Table of electron affinity and band gap for films that contain cadmium

Quantum ESPRESSO 7.5 was used with PBE+D3(BJ) to calculate electron affinity and band gap. The calculations cover 11 films that contain cadmium. The table below gives the results. The crystal structures were relaxed beforehand with PBEsol.

| crystal | crystal structure | film | electron affinity (eV) | band gap (eV) |
|---|---|---|---|---|
| Cd2HgSe2S(100) | Imm2 | 8.5 Å | 4.51 | 1.093 |
| CdSe(110) | zinc blende | 8.6 Å | 4.26 | 1.398 |
| CdS(11-20) | wurtzite | 10.3 Å | 4.26 | 1.782 |
| CdHg4Te4Se(11-20) | R3m | 9.1 Å | 4.25 | 0.725 |
| Cd2HgSeS2(11-20) | P3m1 | 6.3 Å | 4.25 | 1.352 |
| Cd2SeS(11-20) | P3m1 | 8.4 Å | 4.19 | 1.751 |
| MgCd2Se3(100) | I-4m2 | 10.7 Å | 4.14 | 1.649 |
| Be2CdHgS4(11-20) | P3m1 | 9.3 Å | 3.97 | 1.625 |
| CdPbSe2(100) | Pmn2_1 | 8.1 Å | 3.93 | 1.249 |
| ZnCdHgTe3(11-20) | P3m1 | 9.0 Å | 3.87 | 1.200 |
| CdTe(110) | zinc blende | 11.4 Å | 3.82 | 1.363 |

The electron affinity ranges from 3.82 eV for CdTe(110) to 4.51 eV for Cd2HgSe2S(100). In this table, the band gap and the electron affinity show no clear relation. Consider the 7 crystals that contain selenium. Their electron affinity averages 4.22 eV. The remaining crystals average 3.98 eV.